**Calculated maximum atomic spin moment and density of crystals of three elements**

This entry collects 10 crystals of three elements. For each one, the maximum atomic spin moment and density were calculated with LDA, and the runs were done in VASP 6.6.1.

```
crystal            max. spin moment of an atom (μB)  density (g/cm³)
Mg3MnTe4 (P-4m2)                              3.906             4.25
FeHS2 (Pnnm)                                  0.435             4.51
MnZnTe2 (P-4m2)                               4.052             5.59
ZrCrN2 (R-3m)                                 1.996             7.24
Co3RuSi4 (R3)                                 0.091             7.33
Er2Al3Cu (R-3m)                               2.400             7.40
MnFeGe (P6_3/mmc)                             2.012             8.93
FeCo2Ni (P4/mmm)                              2.308             9.52
Hf3VO8 (Pmm2)                                 0.978             9.74
Fe2Pd9Pt (P4/mmm)                             3.108            12.64
```

At 12.64 g/cm³, Fe2Pd9Pt tops the table in density, while Mg3MnTe4 sits at the bottom with 4.25 g/cm³. There is no clear trend linking the density to the maximum atomic spin moment in this set.